Crystals of space group I-4: computed minimum optical phonon frequency, Young's modulus and Grüneisen parameter

The minimum optical phonon frequency, Young's modulus and Grüneisen parameter of 14 crystals of space group I-4, calculated at the PET-OMAD-S level with UPET, are listed in the table. The mean atomic mass column is determined by the formula of each crystal, not by the calculations.

```
crystal   min. optical phonon at Γ (cm⁻¹)  Young's modulus (GPa)  mean atomic mass (u)  Grüneisen parameter at 300 K
Tl2CdTe4                               39                     35                   147                           0.6
Sc2CdSe4                               49                     21                    74                          -0.2
Ga2CdTe4                               51                     44                   109                           0.7
Ga2HgS4                                57                     56                    67                           0.5
Ga2CdSe4                               63                     50                    81                           0.6
ZnIn2Se4                               65                     45                    87                           0.5
In2CdS4                                71                     42                    67                           0.5
TiSnS4                                 75                     21                    49                           0.6
AlPO4                                 116                     48                    20                           0.3
SnSiO4                                132                     38                    35                           0.2
SiGeO4                                157                     61                    27                           0.5
BeSO4                                 177                     79                    18                           0.3
BAsO4                                 205                    104                    25                           0.4
BNO4                                  294                    247                    15                           0.8
```

- As a general tendency, crystals whose minimum optical phonon frequency is higher also have a higher Young's modulus.
- One counterexample is found in SnSiO4, whose minimum optical phonon frequency is higher than that of Ga2HgS4 (132 cm⁻¹ against 57 cm⁻¹) while its Young's modulus is lower (38 GPa against 56 GPa).
- The mean Young's modulus is 96 GPa for the 6 members that contain oxygen and 39 GPa for the remainder of the set.